### Table of change in volume per atom and distance to the site's neighbours, point defects in crystals that contain gallium

The table below lists change in volume per atom and distance to the site's neighbours for 18 point defects in crystals that contain gallium, calculated with MACE-MPA-0 in MACE 0.3.16.

```
crystal      crystal structure                                                                defect  change in volume (%)  mean distance to neighbours (Å)
Sc2Ga5InN8               P-42m                                            Zn-doped, cell of 32 atoms                 -0.41                             2.06
GaN                zinc blende                                            Sn-doped, cell of 32 atoms                  2.13                             2.08
GaAl3N4                  Pm-3m                                            Sn-doped, cell of 32 atoms                  2.35                             2.12
Al2GaIn2N5                 R3m                                             O-doped, cell of 30 atoms                  1.16                             2.15
GaAlP2                     R3m                                            Ni-doped, cell of 28 atoms                 -1.59                             2.23
Al2Ga2SnO8                C2/m                                                               4.17% P                  3.27                             2.34
Ga4As3P                    R3m  Si-doped, −0.5% biaxial strain in the (0001) plane, cell of 32 atoms                 -0.45                             2.38
Ga4As3N                     Cm                                                              16.7% Ge                 -0.09                             2.48
GaSb               zinc blende                                                              6.25% Ge                 -1.32                             2.49
Zn2GaCuS4                I-42m                                            Ag-doped, cell of 32 atoms                  1.40                             2.49
Ga2In3As2P3                R3m                                                              16.7% Si                  0.51                             2.60
AlGa2In2P5                  Cm                                            Se-doped, cell of 30 atoms                  1.00                             2.61
GaAs                  wurtzite                                            Sc-doped, cell of 48 atoms                  1.03                             2.62
Al2GaIn2As5                R3m                                            Sn-doped, cell of 30 atoms                 -0.20                             2.64
Ga2Cu                   P4/mmm                                                              12.5% Si                 -1.91                             2.66
Ga2In2SbAs3                R3m                                                              12.5% Sn                  1.59                             2.78
AlGaIn2P4                  R3m                                                                25% Te                  8.40                             2.85
GaIn3Sb3P                 Pmm2                                            Sn-doped, cell of 32 atoms                  1.46                             2.87
```

Change in volume per atom ranges from -1.91 % for Ga2Cu with 12.5% Si to 8.40 % for AlGaIn2P4 with 25% Te. I see no consistent connection between distance to the site's neighbours and change in volume per atom in these data. The distance to the site's neighbours of AlGaIn2P4 with 25% Te (2.85 Å) is close to that of Sn-doped GaIn3Sb3P (2.87 Å). Their change in volume per atom values, 8.40 % and 1.46 %, are not.